## Band gap, effective electron mass and density of crystals that contain oxygen

Here we compare band gap, effective electron mass and density for 6 crystals that contain oxygen. The values come from calculations with RPBE+U, run in the unnamed plane-wave code. The formula fixes the mean atomic mass. It is not an output of the calculations.

```
crystal    structure  band gap (eV)  electron mass (mₑ)  density (g/cm³)  mean atomic mass (u)
SnSiO4          Cmmm            1.7                 0.2              5.6                    35
SiGeO4          Cmmm            2.5                 0.3              5.0                    27
TiZn2SnO6       C2/m            2.3                 0.4              5.0                    39
HfSiO4          Cmmm            1.9                 0.5              7.0                    45
TiSiO4          Cmmm            1.6                 0.9              4.0                    23
HfTiZn2O6       C2/m            2.7                 1.6              5.7                    45
```

The highest density belongs to HfSiO4 (7.0 g/cm³). The lowest density belongs to TiSiO4 (4.0 g/cm³). Crystals with a higher mean atomic mass mostly have a higher density as well. The trend is not strict. One exception is TiZn2SnO6 compared with SnSiO4. The mean atomic mass of TiZn2SnO6 is higher (39 u against 35 u). Its density, 5.0 g/cm³, is still lower than the 5.6 g/cm³ of SnSiO4. Although its atoms are heavier, TiZn2SnO6 is less dense than SnSiO4. The reason lies in the volumes. Each atom in TiZn2SnO6 takes up 13.02 Å³, each in SnSiO4 only 10.42 Å³. Dividing mean atomic mass by volume per atom gives the density. The 3 crystals that contain titanium have a mean density of 4.9 g/cm³. The others average 5.9 g/cm³.